Calculated net spin moments per atom of crystals of space group Fmmm

The table collects calculated net spin moments per atom for 10 crystals of space group Fmmm. The method was r2SCAN, and the program VASP. Before these calculations, the structures were relaxed with PBEsol. The column for mean atomic mass is included for comparison. It is fixed by the formula rather than obtained from the calculations.

| crystal | net moment per atom (μB) | mean atomic mass (u) |
|---|---|---|
| Fe3Co2 | 2.3 | 57 |
| Co7Ir | 1.7 | 76 |
| Mn2Co | 1.7 | 56 |
| Co7Pd | 1.7 | 65 |
| Co3Rh2 | 1.5 | 77 |
| CoRu2 | 1.3 | 87 |
| AlCoCu | 0.4 | 50 |
| CoNiB | 0.4 | 43 |
| Ti3Mn4Mo | 0.2 | 57 |
| Mn2Au | 0.0 | 102 |

Of all the crystals listed, Fe3Co2 has the largest net spin moment per atom (2.3 μB) and Mn2Au the smallest (0.0 μB). The mean atomic mass and the net spin moment per atom of these crystals do not appear to be related in any clear way. Mn2Co and Ti3Mn4Mo have nearly the same mean atomic mass (56 u and 57 u), but clearly different net spin moment per atom (1.7 μB and 0.2 μB). Dividing the table into the 3 crystals that contain manganese and those that do not gives mean net spin moment per atom values of 0.6 μB and 1.3 μB respectively.